All entries are calculated values: the defect formation energy and maximum shift of a host atom of 11 point defects in crystals that contain boron, computed with PBEsol using GPAW.

```
crystal        crystal structure                                                                      defect  defect formation energy (eV)  max. shift of a host atom (Å)
BAsC2                       Pmm2    C-on-B antisite, +1% biaxial strain in the (100) plane, cell of 32 atoms                         2.610                           0.06
B2AsP                      P-4m2                                                As vacancy, cell of 31 atoms                         5.291                           0.09
BP                          Imm2  B-on-P antisite, −1.2% biaxial strain in the (110) plane, cell of 32 atoms                         3.959                           0.14
RhB                    NiAs type                                                 B vacancy, cell of 31 atoms                         0.760                           0.16
B12BiSb2As3P6                 Pm                                   B vacancy (site 7 of 9), cell of 23 atoms                         0.680                           0.24
B3SbAsP                     P3m1                                            H interstitial, cell of 25 atoms                         1.851                           0.34
GaB2As3                     P3m1                                           Cu interstitial, cell of 25 atoms                         2.464                           0.35
GaBSbAs                      R3m                                         Sb-on-Ga antisite, cell of 28 atoms                         2.649                           0.37
Ga3BAs4                     P3m1                                  As vacancy (site 3 of 4), cell of 31 atoms                         2.609                           0.38
AlBP2                        R3m                                                Al vacancy, cell of 27 atoms                         2.173                           0.45
B2PN                          Cm                                   B vacancy (site 6 of 6), cell of 23 atoms                         2.735                           0.49
```

Neither a rising nor a falling trend of the maximum shift of a host atom with the defect formation energy can be identified in these data. A similar defect formation energy does not imply a similar maximum shift of a host atom: the C-on-B antisite in BAsC2 and the As vacancy in Ga3BAs4 agree closely in defect formation energy (2.610 eV and 2.609 eV), yet their maximum shifts of a host atom are 0.06 Å and 0.38 Å. The B vacancy in B2PN and the C-on-B antisite in BAsC2 mark the two ends of the maximum shift of a host atom range, at 0.49 Å and 0.06 Å respectively.